This table holds calculated volume per atom and shear modulus for 17 crystals of four elements, obtained with MACE-MPA-0 in MACE.

```json
[
  {"crystal": "CsNaCd8Sb6 (Pmmm)", "volume per atom (Å³)": 32.09, "shear modulus (GPa)": 3},
  {"crystal": "EuCd2SbAs (P3m1)", "volume per atom (Å³)": 27.86, "shear modulus (GPa)": 18},
  {"crystal": "BaSrZn2Ge2 (P-6m2)", "volume per atom (Å³)": 26.94, "shear modulus (GPa)": 27},
  {"crystal": "Sr4ScNbS8 (C2/m)", "volume per atom (Å³)": 25.77, "shear modulus (GPa)": 24},
  {"crystal": "CaCdPtSn (Amm2)", "volume per atom (Å³)": 22.81, "shear modulus (GPa)": 25},
  {"crystal": "BaNi2AsP (P4mm)", "volume per atom (Å³)": 19.34, "shear modulus (GPa)": 41},
  {"crystal": "ReMoSbS2 (Pm)", "volume per atom (Å³)": 18.84, "shear modulus (GPa)": 49},
  {"crystal": "Zr2TaAlW4 (P4/mmm)", "volume per atom (Å³)": 17.59, "shear modulus (GPa)": 42},
  {"crystal": "Ti4AlInP2 (P-6m2)", "volume per atom (Å³)": 17.43, "shear modulus (GPa)": 54},
  {"crystal": "La2YScO6 (Pm)", "volume per atom (Å³)": 16.93, "shear modulus (GPa)": 36},
  {"crystal": "Y2CuAgO4 (P-3m1)", "volume per atom (Å³)": 16.55, "shear modulus (GPa)": 32},
  {"crystal": "ZrHfTi2Si4 (Pm)", "volume per atom (Å³)": 16.16, "shear modulus (GPa)": 95},
  {"crystal": "Zr3Hf4TiO4 (Cm)", "volume per atom (Å³)": 15.37, "shear modulus (GPa)": 67},
  {"crystal": "CoPtRuSi6 (Cmmm)", "volume per atom (Å³)": 14.79, "shear modulus (GPa)": 22},
  {"crystal": "Ni3Pd2Ir3Si8 (Cm)", "volume per atom (Å³)": 13.73, "shear modulus (GPa)": 76},
  {"crystal": "AlGaIn2O4 (P-31m)", "volume per atom (Å³)": 12.93, "shear modulus (GPa)": 64},
  {"crystal": "Ti2TaNbO8 (Pnc2)", "volume per atom (Å³)": 11.35, "shear modulus (GPa)": 74}
]
```

Where the volume per atom was larger, the shear modulus was usually lower. A counterexample was ReMoSbS2 compared with CoPtRuSi6. Its volume per atom of 18.84 Å³ exceeded the 14.79 Å³ of CoPtRuSi6, but its shear modulus of 49 GPa was higher than the 22 GPa of CoPtRuSi6. For the crystals that contain cadmium, 3 in all, the mean volume per atom came to 27.59 Å³. The others averaged 17.41 Å³. At the top of the range in volume per atom stood CsNaCd8Sb6 with 32.09 Å³, and at the bottom Ti2TaNbO8 with 11.35 Å³.